The following table holds calculated values. It gives the change in volume per atom and distance to the site's neighbours for 11 arsenic-doped crystals that contain germanium. The calculations used PBEsol in the unnamed plane-wave code.

| crystal | crystal structure | defect | change in volume (%) | mean distance to neighbours (Å) |
|---|---|---|---|---|
| Si9Ge5 | R3m | As-doped, cell of 42 atoms | 0.0 | 2.4473 |
| Si7Ge | Pmm2 | As-doped, cell of 32 atoms | −0.4 | 2.4220 |
| SiGe9 | R3m | As-doped, cell of 40 atoms | 1.3 | 2.5224 |
| SiGe7 | P3m1 | As-doped, cell of 72 atoms | 0.4 | 2.4818 |
| IrGe4 | P3_121 | As-doped, cell of 30 atoms | 0.0 | 2.5491 |
| Si2Ge | Cm | As-doped, cell of 24 atoms | −0.3 | 2.4455 |
| In2GeTe | I-42d | As-doped, cell of 32 atoms | 0.6 | 2.6691 |
| Ag2HgGeTe3S | Cm | As-doped, cell of 32 atoms | 0.8 | 2.4759 |
| SiGe6Sn5 | P31m | As-doped, cell of 36 atoms | 0.4 | 2.6603 |
| Si6Ge3Sn | R3m | As-doped, cell of 70 atoms | 0.1 | 2.4653 |
| ZnAg2GeSe4 | I-4 | As-doped, cell of 32 atoms | −0.2 | 2.4580 |

Crystals with a larger distance to the site's neighbours mostly have a larger change in volume per atom as well. As-doped IrGe4 and As-doped Ag2HgGeTe3S go against this tendency. The distance to the site's neighbours of As-doped IrGe4 is larger, at 2.5491 Å against 2.4759 Å. Yet its change in volume per atom is smaller, at 0.0 % against 0.8 %. The change in volume per atom ranges from −0.4 % for As-doped Si7Ge to 1.3 % for As-doped SiGe9.